What follows is a table of 11 crystals of space group P4/mmm together with their net spin moment per atom and density. The values are not measured but calculated, using r2SCAN as implemented in the unnamed code.

```
crystal    net moment per atom (μB)  density (g/cm³)
LaNdS2                        0.899             5.79
Sr2RuPbO6                     0.280             6.87
BaYFe2O5                      0.978             6.05
CaYFe2O5                      0.938             4.96
EuPb3                         0.000            10.74
Cu2PtRh                       0.361            13.48
EuBi3                         0.000            10.36
Ru2SnPbO6                     0.407             8.41
CsLiCoF4                      0.000             4.06
Fe5Ni4Pt                      1.769             9.99
SrYFe2O5                      0.949             5.55
```

No clear connection between the net spin moment per atom and the density can be made out in this table. Where a single element is replaced by the next one down its group, the net spin moment per atom rises each time, as the series CaYFe2O5 0.938 μB, SrYFe2O5 0.949 μB, BaYFe2O5 0.978 μB shows. A mean net spin moment per atom of 1.158 μB is found for the 4 crystals that contain iron, and of 0.278 μB for the rest.